**Calculated Young's modulus, bulk modulus and formation energy for crystals that contain silicon**

Calculated Young's modulus, bulk modulus and formation energy are given for 16 crystals that contain silicon. The calculations were done with PBE in CP2K 2026.2. Unlike the other columns, the mean atomic mass is taken from the formula. No calculation is needed for it.

```
crystal        structure  Young's modulus (GPa)  bulk modulus (GPa)  formation energy (eV/atom)  mean atomic mass (u)
HfPtSi      half-Heusler                 183.42               166.1                     -1.0802                133.89
TiNiSi2           P4/mmm                 108.28               153.5                     -0.4766                 40.68
Nb2CrSi6            C222                 329.87               179.6                     -0.4127                 45.15
NbPtSi      half-Heusler                  80.36               177.3                     -0.3982                105.36
MnAlCoSi           F-43m                 298.39               211.5                     -0.3810                 42.23
SrSi2             P4_132                  80.30                60.1                     -0.3211                 47.93
SrSi2          CdI2 type                  88.45                55.9                     -0.3169                 47.93
WMoSiC              P3m1                 399.67               270.8                     -0.0530                 79.97
Rb2PtSi2           P-3m1                  21.47                21.1                     -0.0231                 84.44
Si4Ge5Sn              Cm                 118.61                65.7                      0.0534                 59.42
Si3Ge3Sn2             Cm                 100.57                57.9                      0.0970                 67.45
GaAgSi      half-Heusler                  10.45                68.6                      0.1779                 68.56
Si6GeSn5            P31m                  93.25                56.1                      0.1796                 69.56
TiSi2Ge4Sn         P-42m                  52.30                59.2                      0.2089                 64.16
SiGe4Pb3           P-43m                  58.05                40.2                      0.2322                117.53
SiSnPb                Cm                  57.89                39.3                      0.2724                118.00
```

- The Young's modulus ranges from 10.45 GPa for GaAgSi to 399.67 GPa for WMoSiC.
- The bulk modulus and the Young's modulus tend to rise together. A higher bulk modulus is mostly found with a higher Young's modulus.
- One exception is GaAgSi compared with SrSi2 (CdI2 type): GaAgSi has the higher bulk modulus of the two (68.6 GPa against 55.9 GPa), yet its Young's modulus is lower (10.45 GPa against 88.45 GPa).
- For Nb2CrSi6, the bulk modulus is 179.6 GPa, and for NbPtSi, 177.3 GPa. These are nearly the same. The Young's modulus values, 329.87 GPa and 80.36 GPa, are not.

It cannot be concluded from calculations of this kind that every crystal listed can be made. Some of them exist only on paper.